### Crystals of four elements: minimum direct gap, elastic constant C44 and bulk modulus

The values of minimum direct gap, elastic constant C44 and bulk modulus in the table come from r2SCAN calculations in VASP 6.6.1 on 10 crystals of four elements.

```
crystal     structure  minimum direct gap (eV)  C44 (GPa)  bulk modulus (GPa)
MgAl4CdO8       F-43m                      4.3     125.89               201.9
MgAl4PbO8       F-43m                      3.4      50.38               183.9
KHf2BiO6       P4/mmm                      3.3      75.87               180.5
Ga2CuAgO4       P-6m2                      1.5      21.32               169.3
Mg4SiSnO8       F-43m                      4.0     104.97               169.1
Y2CuAgO4        P-6m2                      2.7      11.34               120.9
Cd5HgSeS5        P31m                      1.2      13.64                59.6
AlCd2AgSe4      I-42m                      1.3      23.45                55.2
Cd4TeSe2S       P-42m                      0.9      21.71                50.6
CsGeI2Cl       P4/mmm                      0.6      12.67                23.3
```

At 125.89 GPa, the elastic constant C44 of MgAl4CdO8 exceeds that of every other crystal here, and at 11.34 GPa, the elastic constant C44 of Y2CuAgO4 falls below all the rest. A larger minimum direct gap tends to go with a higher elastic constant C44 in this set. Y2CuAgO4 and Cd4TeSe2S run against this tendency: Y2CuAgO4 has the larger minimum direct gap of the two (2.7 eV against 0.9 eV), yet its elastic constant C44, 11.34 GPa, is lower than that of Cd4TeSe2S, 21.71 GPa. For the 3 crystals that contain magnesium, the mean elastic constant C44 is 93.75 GPa, while the remaining crystals average 25.71 GPa.

Whether all of these crystals can be made lies beyond what such calculations show, and some are known only on paper.